For each of 11 tin-doped crystals, we calculated the maximum gap near the Fermi level and distance to the site's neighbours with PBEsol, using the unnamed code, and the results are collected in the table below.

```
crystal      crystal structure                                                                defect  max. gap near the Fermi level (eV)  mean distance to neighbours (Å)
AlIn3Se4                     –                                     Sn-doped, sheet, cell of 24 atoms                               0.783                           2.7638
Al3In5As4P4                 Cm                                            Sn-doped, cell of 32 atoms                               0.516                           2.5985
InBiC3N6                   R3c                                            Sn-doped, cell of 44 atoms                               1.316                           2.3214
YSc2InN4                 I-4m2  Sn-doped, −0.75% biaxial strain in the (001) plane, cell of 40 atoms                               0.715                           2.2799
YAlGaInO6                   R3                                            Sn-doped, cell of 40 atoms                               2.020                           2.2407
MgGaInO4                   R3m                                            Sn-doped, cell of 28 atoms                               1.784                           2.1412
ScAl2InN4                  I-4                                            Sn-doped, cell of 32 atoms                               2.045                           2.1337
LaSc2RuO6                   R3                                            Sn-doped, cell of 40 atoms                               1.241                           2.0973
PbSb2S3O3                   Cm                                            Sn-doped, cell of 27 atoms                               1.284                           2.0909
SrTi2PbO6                 Pmm2                                            Sn-doped, cell of 40 atoms                               2.305                           2.0431
SrSiO3        cubic perovskite                                            Sn-doped, cell of 40 atoms                               2.538                           1.9952
```

Of all the crystals in the table, Sn-doped AlIn3Se4 has the largest distance to the site's neighbours, at 2.7638 Å, and Sn-doped SrSiO3 the smallest distance to the site's neighbours, at 1.9952 Å. The maximum gap near the Fermi level runs against the distance to the site's neighbours here. In most pairs of crystals, the one with the larger distance to the site's neighbours has the smaller maximum gap near the Fermi level. One exception is worth pointing out: Sn-doped YAlGaInO6 has a larger distance to the site's neighbours than Sn-doped LaSc2RuO6 (2.2407 Å against 2.0973 Å), but its maximum gap near the Fermi level is larger, 2.020 eV compared with 1.241 eV. The mean distance to the site's neighbours is 2.1014 Å for the 6 crystals that contain oxygen and 2.4195 Å for all other crystals in the table.